## Calculated change in volume per atom and distance to the site's neighbours of point defects in crystals that contain oxygen

The following table summarises the change in volume per atom and distance to the site's neighbours obtained so far for 11 point defects in crystals that contain oxygen. Every value comes from a calculation with CHGNet 0.3.0+D3(BJ), run in the chgnet package.

| crystal | crystal structure | defect | change in volume (%) | mean distance to neighbours (Å) |
|---|---|---|---|---|
| CsAlO2 | Fd-3m | Sn-doped, cell of 32 atoms | 4.8 | 1.9405 |
| InGaZnO4 | R3m | Nb-doped, cell of 28 atoms | 3.1 | 2.0419 |
| Ta2O5 | Pmmn | 25% Hf | 2.9 | 2.0686 |
| ZrHfSi2O8 | Cm | V-doped, cell of 36 atoms | 2.3 | 1.9575 |
| ZrHfTiGeO8 | Pm | 12.5% N | 1.3 | 2.0491 |
| ZrHfO4 | Pc | 6.25% N | 0.6 | 2.2079 |
| Y2O3 | P-3m1 | 5.56% N | 0.3 | 2.5372 |
| Sr2NiWO6 | I4/m | Cu-doped, cell of 40 atoms | 0.1 | 2.0802 |
| LaBi2IO4 | P4/mmm | Mg-doped, cell of 32 atoms | −0.7 | 2.0595 |
| Na2CaOF2 | P4/mmm | Ag-doped, +1% biaxial strain in the (001) plane, cell of 24 atoms | −1.3 | 2.3678 |
| Ba5SrO6 | C2/m | Na-doped, cell of 24 atoms | −2.1 | 2.7598 |

The table suggests that a larger distance to the site's neighbours goes, more often than not, with a smaller change in volume per atom. Against this trend, ZrHfO4 with 6.25% N combines a larger distance to the site's neighbours than Mg-doped LaBi2IO4 (2.2079 Å versus 2.0595 Å) with a change in volume per atom that is larger (0.6 % versus −0.7 %). Although the distance to the site's neighbours of Nb-doped InGaZnO4 (2.0419 Å) is very close to that of Mg-doped LaBi2IO4 (2.0595 Å), the two differ clearly in change in volume per atom, with 3.1 % against −0.7 %. Of all the entries, Sn-doped CsAlO2 shows the largest change in volume per atom, namely 4.8 %, and Na-doped Ba5SrO6 the smallest, namely −2.1 %.